### Crystals of space group C2/c: band gaps

Calculations with revTPSS in VASP gave the band gaps listed here for 10 crystals of space group C2/c. Structures used here come from an earlier relaxation with PBE. The mean atomic mass is not a calculated result but follows from the formula.

| crystal | band gap (eV) | mean atomic mass (u) |
|---|---|---|
| TaNbW2 | 0.000 | 160.4 |
| YNbO4 | 3.798 | 41.0 |
| TiNbVN3 | 0.000 | 39.0 |
| YTaO4 | 4.130 | 55.6 |
| HfTaMoC3 | 0.000 | 81.9 |
| HfTaWC3 | 0.000 | 96.6 |
| HfTaVC3 | 0.000 | 74.4 |
| TiGa2O5 | 2.449 | 33.4 |
| CaMgSi2O6 | 5.047 | 21.7 |
| K3GaP2 | 1.502 | 41.5 |

The mean atomic mass and the band gap tend to move in opposite directions: a higher mean atomic mass usually goes with a smaller band gap. Compare YTaO4 and TiNbVN3: the mean atomic mass is 55.6 u for YTaO4 and 39.0 u for TiNbVN3, while the band gap is 4.130 eV and 0.000 eV. So the crystal with the higher mean atomic mass here has the larger band gap. Although their mean atomic masses are close (41.0 u for YNbO4, 41.5 u for K3GaP2), the band gap of YNbO4 is 3.798 eV and that of K3GaP2 is 1.502 eV.